The table lists the density and volume per atom of 10 crystals of space group Cmmm, calculated with MACE-MPA-0 in MACE 0.3.16. The mean atomic mass is fixed by the formula of each crystal.

| crystal | mean atomic mass (u) | density (g/cm³) | volume per atom (Å³) |
|---|---|---|---|
| TaWGe4 | 109 | 11.404 | 15.9 |
| Hf2Mo2CN | 96 | 11.176 | 14.2 |
| Lu2Co3Ru3B4 | 73 | 10.068 | 12.0 |
| NbWSe4 | 99 | 7.220 | 22.7 |
| Hf2TiNbO8 | 52 | 7.101 | 12.2 |
| Al8Cu6IrRu | 56 | 6.975 | 13.2 |
| Al8Ni6CuAg | 46 | 6.064 | 12.7 |
| V3WO8 | 39 | 5.808 | 11.1 |
| La2ScAl3O9 | 37 | 5.713 | 10.6 |
| TiVSi2 | 39 | 4.712 | 13.7 |

In general, the density is higher where the mean atomic mass is higher. Compared with Hf2Mo2CN, NbWSe4 goes against the tendency. Its mean atomic mass is higher (99 u against 96 u), but its density is lower (7.220 g/cm³ against 11.176 g/cm³). NbWSe4 is less dense than Hf2Mo2CN although its atoms are heavier. Density equals mean atomic mass over volume per atom. The volume per atom of NbWSe4 is 22.7 Å³, compared with 14.2 Å³ for Hf2Mo2CN. This larger volume explains the lower density. The values of density span from 11.404 g/cm³ for TaWGe4 down to 4.712 g/cm³ for TiVSi2.

These results do not establish that every crystal listed can be synthesised. Some of the crystals are known only from calculations.